**Crystals of the NiAs type: lattice parameter c, formation energy, mean nearest-neighbour distance and density**

8 crystals of the NiAs type, lattice parameter c, formation energy, mean nearest-neighbour distance and density. All values calculated with r2SCAN+D3(BJ) in VASP 6.6.1.

\begin{tabular}{lrrrr}
\hline
crystal & c (Å) & formation energy (eV/atom) & mean nearest-neighbour distance (Å) & density (g/cm³) \\
\hline
GaSe & 6.674 & -0.38 & 2.7369 & 6.05 \\
BeS & 5.219 & -0.72 & 2.2990 & 2.81 \\
AsTe & 7.466 & 0.24 & 2.9492 & 6.65 \\
ZnSe & 6.096 & -0.52 & 2.6506 & 6.44 \\
GaTe & 7.054 & -0.22 & 2.9256 & 6.56 \\
CdSe & 6.632 & -0.62 & 2.8410 & 6.93 \\
LuS & 6.685 & -2.13 & 2.6933 & 8.87 \\
GeC & 5.164 & 1.34 & 2.1800 & 6.79 \\
\hline
\end{tabular}

In most cases, the larger the mean nearest-neighbour distance, the larger the lattice parameter c. Compare CdSe and LuS: mean nearest-neighbour distance 2.8410 Å against 2.6933 Å, lattice parameter c 6.632 Å against 6.685 Å. Here the larger mean nearest-neighbour distance comes with a lattice parameter c that is smaller. AsTe has the largest lattice parameter c in the table (7.466 Å), GeC the smallest (5.164 Å).